Survey of electron affinity, ionisation energy and minimum direct gap in films that contain silicon

For this screening we calculated the electron affinity, ionisation energy and minimum direct gap of 13 films that contain silicon using PBE as implemented in ABINIT, and the results are collected in the table.

| crystal | crystal structure | film | electron affinity (eV) | ionisation energy (eV) | minimum direct gap (eV) |
|---|---|---|---|---|---|
| HfSi2O6(001) | – | 8 Å, Hf at the surface | 1.53 | 2.54 | 1.0 |
| LiSi2N3(110) | – | 9 Å, Li at the surface | 1.93 | 5.53 | 3.8 |
| LiCuSi4N6(110) | – | 9 Å, Cu at the surface | 2.73 | 5.26 | 2.5 |
| Si2Ge(010) | Imm2 | 5.9 Å, H-capped | 3.35 | 4.88 | 1.5 |
| Si2GeSn(11-20) | R3m | 6.2 Å, H-capped | 3.36 | 4.78 | 1.4 |
| SiGe(110) | zinc blende | 9.9 Å, H-capped | 3.44 | 4.56 | 1.1 |
| Si5Sn(11-20) | P3m1 | 8.0 Å, H-capped | 3.51 | 4.71 | 1.2 |
| Si3Sn(100) | Fmm2 | 8.1 Å, H-capped | 3.56 | 4.75 | 1.3 |
| SiSn(100) | Pmma | 4.3 Å, H-capped | 3.89 | 4.17 | 0.3 |
| SiO2(100) | rutile | 10.6 Å | 4.03 | 8.57 | 4.5 |
| SiSe2(110) | I-42d | 10.6 Å | 4.21 | 6.16 | 1.9 |
| Si2SnO6(001) | – | 8 Å, Sn at the surface | 4.46 | 4.69 | 0.2 |
| Si2GeN4(010) | P2_1/m | 4.5 Å | 5.30 | 5.92 | 0.7 |

At the top of the range, the minimum direct gap of SiO2(100) is largest, at 4.5 eV. At the bottom sits Si2SnO6(001), with 0.2 eV. Crystals with a larger minimum direct gap mostly have a higher ionisation energy as well, though the trend is not strict. Compare Si2GeSn(11-20) with Si2GeN4(010): the minimum direct gap is larger for Si2GeSn(11-20) (1.4 eV against 0.7 eV), while the ionisation energy is lower (4.78 eV against 5.92 eV). HfSi2O6(001) and Si2SnO6(001) break the pattern as well: HfSi2O6(001) has the larger minimum direct gap (1.0 eV against 0.2 eV), yet its ionisation energy is lower than that of Si2SnO6(001) (2.54 eV against 4.69 eV).